## Change in volume per atom, maximum gap near the Fermi level and distance to the site's neighbours of point defects in crystals that contain aluminium

The table lists change in volume per atom, maximum gap near the Fermi level and distance to the site's neighbours for 16 point defects in crystals that contain aluminium. All values were calculated with r2SCAN+D3(BJ)-ATM in the unnamed code.

\begin{tabular}{lrrrrr}
\hline
crystal & crystal structure & defect & change in volume (\%) & max. gap near the Fermi level (eV) & mean distance to neighbours (Å) \\
\hline
Al4SbAsP2 & R3m & Te-doped, cell of 32 atoms & -0.5 & 0.865 & 2.6725 \\
LiZrAlPd & F-43m & Na-doped, cell of 32 atoms & 1.2 & 0.891 & 2.7969 \\
Sr3Al2O6 & I4/mmm & P-doped, cell of 44 atoms & 4.2 & 1.219 & 2.2294 \\
Al6InSb7 & R3m & Ga-doped, cell of 56 atoms & -0.7 & 1.234 & 2.6362 \\
AlGaIn2P4 & Cm & 25\% Si, −2\% biaxial strain in the (001) plane & -1.6 & 1.300 & 2.3238 \\
Al5In2As4P3 & R3m & Si-doped, cell of 42 atoms & 0.6 & 1.477 & 2.4584 \\
Al2GaInAsP3 & Cm & Zn-doped, cell of 48 atoms & -0.2 & 1.592 & 2.3751 \\
AlAs & zinc blende & Bi-doped, cell of 54 atoms & 1.3 & 1.622 & 2.6330 \\
Al5Ga3AsP7 & R3m & B-doped, cell of 48 atoms & -2.0 & 1.646 & 2.0728 \\
Al2InAsP2 & P3m1 & Te-doped, cell of 54 atoms & 0.7 & 1.685 & 2.7317 \\
AlAgS2 & P3m1 & Cd-doped, cell of 36 atoms & 1.8 & 1.834 & 2.6077 \\
Mg2AlAgS4 & I-42m & Cu-doped, cell of 40 atoms & -1.2 & 2.600 & 2.3096 \\
AlN & wurtzite & Nb-doped, cell of 48 atoms & 1.5 & 2.982 & 2.0966 \\
Al3InO6 & R3 & Ge-doped, cell of 40 atoms & 1.6 & 3.623 & 2.0427 \\
YAlO3 & Pnma & Zn-doped, cell of 40 atoms & 1.6 & 5.901 & 2.0068 \\
CaAl2O4 & P2\_1/m & Na-doped, cell of 28 atoms & 0.1 & 6.073 & 2.4698 \\
\hline
\end{tabular}

In this table the maximum gap near the Fermi level neither rises nor falls with the change in volume per atom in any clear way. Split the table. The 3 crystals that contain gallium average -1.3 % in change in volume per atom, the remaining ones 0.9 %.